Calculated Poisson's ratio and longitudinal speed of sound for a set of crystals that contain cadmium

Using Stillinger-Weber within LAMMPS, we calculated the Poisson's ratio and longitudinal speed of sound of 13 crystals that contain cadmium. The results are collected in the table.

| crystal | structure | Poisson's ratio | longitudinal speed of sound (km/s) |
|---|---|---|---|
| ZnCd5Se3S3 | P3m1 | 0.2652 | 4.6 |
| Zn3Cd3Se5S | P3m1 | 0.2796 | 4.4 |
| ZnCd3Se4 | Cm | 0.2675 | 4.2 |
| Zn3Cd8HgSe10S2 | P1 | 0.2703 | 4.2 |
| ZnCd3Te2SeS | Pm | 0.2891 | 3.9 |
| Cd3Hg3TeSe2S3 | P31m | 0.3040 | 3.7 |
| Cd8Te6SeS | Cm | 0.2879 | 3.6 |
| Cd2Hg2TeSeS2 | Amm2 | 0.3038 | 3.6 |
| Cd8Te6SeS | Pmm2 | 0.2884 | 3.6 |
| Cd5HgTe6 | P31m | 0.3062 | 3.3 |
| Cd2Hg2Te3S | Pm | 0.3279 | 3.2 |
| Zn2CdHg3Te6 | P1 | 0.3338 | 3.1 |
| Cd2Hg3Te4Se | Imm2 | 0.3279 | 3.0 |

The data indicate an inverse tendency: where the longitudinal speed of sound is higher, the Poisson's ratio is mostly lower. A counterexample is given by ZnCd3Te2SeS and Cd8Te6SeS (Cm). With a longitudinal speed of sound of 3.9 km/s, ZnCd3Te2SeS exceeds Cd8Te6SeS (Cm) (3.6 km/s) in this respect, but its Poisson's ratio, 0.2891, is higher than the 0.2879 found for Cd8Te6SeS (Cm). The mean Poisson's ratio is 0.3077 for the 9 crystals that contain tellurium and 0.2707 for all others.

Calculations of this sort leave open whether all the crystals can be produced, as some of them have not been realised beyond theory.